Listed below are 11 crystals of two elements together with their heat capacity at 300 K, longitudinal speed of sound, density of states near the Fermi level and entropy at 298 K, each obtained from a PBEsol calculation in Quantum ESPRESSO 7.5.

| crystal | structure | isobaric heat capacity at 300 K (J/(K·mol of atoms)) | longitudinal speed of sound (km/s) | DOS within 0.2 eV of the Fermi level (states/eV per atom) | entropy at 298 K (J/(K·mol of atoms)) |
|---|---|---|---|---|---|
| LiAl3 | Cu3Au type | 23 | 7.4 | 0.321 | 24.43 |
| TaP | WC type | 22 | 5.9 | 0.152 | 24.27 |
| VZn3 | Cu3Au type | 24 | 5.6 | 0.464 | 30.48 |
| ZrZn | CsCl type | 24 | 5.1 | 0.275 | 35.94 |
| CaPd2 | cubic Laves | 25 | 4.7 | 0.577 | 36.90 |
| GeSn | zinc blende | 24 | 4.1 | 0.046 | 38.51 |
| Hf2Au | I4/mmm | 25 | 3.9 | 0.368 | 45.49 |
| LaZn | CsCl type | 25 | 3.6 | 1.006 | 47.97 |
| SrCa | P4/mmm | 26 | 3.2 | 1.234 | 48.45 |
| GePb | zinc blende | 24 | 3.0 | 0.170 | 46.04 |
| NaPb3 | Cu3Au type | 26 | 2.5 | 0.504 | 54.76 |

There is a general tendency for the density of states near the Fermi level to be higher where the heat capacity at 300 K is higher, although the pattern is not strict. GeSn and LiAl3 illustrate an exception: the heat capacity at 300 K of GeSn (24 J/(K·mol of atoms)) is higher than that of LiAl3 (23 J/(K·mol of atoms)), but the density of states near the Fermi level of GeSn (0.046 states/eV per atom) is lower than that of LiAl3 (0.321 states/eV per atom). In terms of density of states near the Fermi level, SrCa (1.234 states/eV per atom) and GeSn (0.046 states/eV per atom) mark the two ends of the range.